Films that contain zinc: work function, mean nearest-neighbour distance and density of states near the Fermi level

The table gives calculated values of the work function, mean nearest-neighbour distance and density of states near the Fermi level for 9 films that contain zinc. The calculations were done in the unnamed code with PBE.

| crystal | crystal structure | film | work function (eV) | mean nearest-neighbour distance (Å) | DOS within 0.2 eV of the Fermi level (states/eV per atom) |
|---|---|---|---|---|---|
| LaZnNiSi(100) | Cmmm | 6.2 Å | 3.72 | 2.5585 | 0.686 |
| Y2ZnPt(110) | P4/mmm | 12.6 Å | 3.41 | 2.9580 | 0.693 |
| Ti3ZnAg2Ge3(10-10) | – | 12 Å, Zn at the surface | 4.06 | 2.6371 | 0.677 |
| Hf4ZnCuPt2(110) | – | 9 Å, Zn at the surface | 4.25 | 2.7876 | 0.969 |
| ZnCuS2(11-20) | P3m1 | 9.4 Å | 5.81 | 2.2504 | 0.551 |
| Li2MgZnAg4(10-10) | R-3m | 3.9 Å | 3.48 | 2.6567 | 0.344 |
| Na2Zn(101) | I4/mcm | 4.5 Å | 2.67 | 2.9045 | 0.454 |
| Zn2NiPd(110) | Pmmm | 4.3 Å | 4.50 | 2.4964 | 0.458 |
| ZnAgPt2(110) | P4/mmm | 6.1 Å | 4.91 | 2.6712 | 0.556 |

As a rough trend, the work function is smaller for crystals whose mean nearest-neighbour distance is larger. An exception is ZnAgPt2(110): its mean nearest-neighbour distance is larger than that of LaZnNiSi(100) (2.6712 Å against 2.5585 Å), yet its work function is larger (4.91 eV against 3.72 eV). Another case that does not fit is the comparison of Hf4ZnCuPt2(110) with Li2MgZnAg4(10-10). Here Hf4ZnCuPt2(110) reaches a larger mean nearest-neighbour distance of 2.7876 Å, compared with 2.6567 Å for Li2MgZnAg4(10-10), and yet its work function of 4.25 eV is larger than the 3.48 eV of Li2MgZnAg4(10-10).